Results for crystals of three elements: Debye temperature, longitudinal speed of sound and elastic constant C13

Calculations with MACE-MPA-0 in MACE yield the Debye temperature, longitudinal speed of sound and elastic constant C13 of 8 crystals of three elements, which the table collects. The mean atomic mass requires no calculation of the crystal. It follows from the formula alone.

```
crystal,structure,elastic Debye temperature (K),longitudinal speed of sound (km/s),mean atomic mass (u),C13 (GPa)
Cr3WN4,P-6m2,607,7.01,49.5,178.0
ZrMoN2,P-3m1,555,7.33,53.8,224.7
TaNbC2,P3m1,553,7.04,74.5,228.8
GaAuO2,R-3m,318,4.47,74.7,90.2
Nb2AgRu,P4/mmm,311,4.78,98.7,108.5
LaTiPb,P6_3/mmc,207,3.28,131.3,31.3
BeHg2Te3,P3m1,156,2.97,132.2,25.0
TaIr2Mo,P4/mmm,370,5.25,165.3,220.6
```

On the whole, a higher longitudinal speed of sound goes with a higher elastic constant C13. Cr3WN4 and TaIr2Mo depart from this pattern. The longitudinal speed of sound is higher for Cr3WN4 (7.01 km/s) than for TaIr2Mo (5.25 km/s), yet the elastic constant C13 of Cr3WN4, at 178.0 GPa, is lower than the 220.6 GPa found for TaIr2Mo. The elastic constant C13 ranges from 25.0 GPa for BeHg2Te3 to 228.8 GPa for TaNbC2.